# Surface energy, minimum direct gap and ionisation energy computed for films with (110) faces

This section treats 7 films with (110) faces. The table gives their surface energy, minimum direct gap and ionisation energy, each computed with PBEsol in VASP.

| crystal | crystal structure | film | surface energy (J/m²) | minimum direct gap (eV) | ionisation energy (eV) |
|---|---|---|---|---|---|
| CsBr(110) | CsCl type | 15.0 Å | 0.2 | 4.0 | 5.2 |
| V2Cd2O7(110) | C2/m | 5.4 Å | 0.5 | 2.6 | 7.3 |
| BaO(110) | rock salt | 11.7 Å | 0.7 | 1.9 | 2.7 |
| BaS(110) | rock salt | 11.2 Å | 0.7 | 1.5 | 3.7 |
| HfSi2C3(110) | Cmc2_1 | 5.0 Å | 2.2 | 1.2 | 3.8 |
| AlSb(110) | zinc blende | 17.4 Å | 0.6 | 1.2 | 4.8 |
| TiSnSe4(110) | Imma | 10.4 Å | 0.3 | 0.5 | 5.7 |

A higher surface energy tends to go with a lower ionisation energy in this table. One exception concerns V2Cd2O7(110) and CsBr(110): V2Cd2O7(110) has the higher surface energy, 0.5 J/m² compared with 0.2 J/m², but its ionisation energy, 7.3 eV, is higher than the 5.2 eV of CsBr(110).